We calculated the formation energy and mean nearest-neighbour distance of 17 crystals of three elements. The method was PBE, and the runs were done in VASP 6.6.1. The mean atomic mass is not a calculated result. It follows directly from the formula.

```
crystal	structure	mean atomic mass (u)	formation energy (eV/atom)	mean nearest-neighbour distance (Å)
Ta5WN3	Cm	126	-0.7752	2.1348
Ga2PCl	R-3m	51	-0.3014	2.6587
MgCd2O3	Cmc2_1	50	-1.5497	2.0693
Rh6SiGe	P4/mmm	90	-0.2710	2.6717
In3Sb2P	I-4m2	103	-0.1195	2.7472
AlIn2N3	R3	50	-0.3389	2.0093
HfWN2	P4/mmm	98	-0.7557	2.2187
HfSnO4	P2_12_12	60	-2.5751	2.0509
CrCdO2	Cmmm	49	-1.1057	2.0878
ZrTiGe2	Cmmm	71	-0.5189	2.6703
GaMoSi	P3_212	65	-0.2759	2.5918
Ag2AuSn	Heusler	133	0.0013	2.9446
MgZnAg6	P4/mmm	92	-0.0983	2.8897
Zn2SnS3	I4/mmm	58	-0.3752	2.5270
AlGa6N7	C2/m	39	-0.1528	2.1000
CoAuSn2	R3	123	-0.0840	2.6240
BaAu4Sb2	R-3m	167	-0.3591	2.8872
```

Now compare the formation energy with the mean nearest-neighbour distance. Crystals whose formation energy is higher mostly have a larger mean nearest-neighbour distance too. This is a tendency, not a strict rule. Not every pair follows this. For AlGa6N7, the formation energy is -0.1528 eV/atom, above the -0.5189 eV/atom of ZrTiGe2. But the mean nearest-neighbour distance of AlGa6N7 is 2.1000 Å, which is smaller than the 2.6703 Å of ZrTiGe2. Now split the table. 3 crystals contain oxygen. Their mean formation energy is -1.7435 eV/atom. The others average -0.3160 eV/atom. Ag2AuSn has the highest formation energy here, 0.0013 eV/atom. HfSnO4 has the lowest, -2.5751 eV/atom.